Formation energy, mean nearest-neighbour distance and density of crystals that contain barium

The table below gives the formation energy, mean nearest-neighbour distance and density for 10 crystals that contain barium. All numbers come from PET-OMat-S calculations run in UPET.

| crystal | structure | formation energy (eV/atom) | mean nearest-neighbour distance (Å) | density (g/cm³) |
|---|---|---|---|---|
| BaVS3 | P6_3/mmc | -1.37 | 2.5809 | 4.210 |
| BaCrTeS | Pmm2 | -0.99 | 2.7196 | 4.916 |
| BaCaMg4As4 | P2/m | -0.92 | 2.7856 | 3.692 |
| Ba3SbN | P6_3/mmc | -0.82 | 2.9372 | 5.252 |
| Ba2ZnBi2 | Ibam | -0.73 | 3.1121 | 6.447 |
| BaFeCuAs2 | I-4m2 | -0.48 | 2.6284 | 6.387 |
| Ba3NaN | P6_3/mmc | -0.29 | 3.0579 | 3.417 |
| Ba2Si | antifluorite | -0.27 | 3.4806 | 3.872 |
| BaZrAl6 | P4/mmm | -0.12 | 2.9800 | 3.882 |
| Ba2Ca5 | C2/m | 0.03 | 3.9163 | 2.360 |

Crystals with a higher formation energy tend to have a larger mean nearest-neighbour distance as well. This is a general trend and not a strict rule. The trend does not hold for BaFeCuAs2 and BaCaMg4As4. BaFeCuAs2 has a formation energy of -0.48 eV/atom, while BaCaMg4As4 has -0.92 eV/atom. However, BaFeCuAs2 has a mean nearest-neighbour distance of 2.6284 Å, which is smaller than the 2.7856 Å of BaCaMg4As4. The tendency also fails for BaZrAl6 and Ba2ZnBi2. BaZrAl6 has a formation energy of -0.12 eV/atom, while Ba2ZnBi2 has -0.73 eV/atom. So BaZrAl6 has the higher formation energy. Its mean nearest-neighbour distance is smaller, though, with 2.9800 Å against 3.1121 Å for Ba2ZnBi2. The table spans values of the formation energy from -1.37 eV/atom to 0.03 eV/atom. The top value is found for Ba2Ca5. The bottom value is found for BaVS3.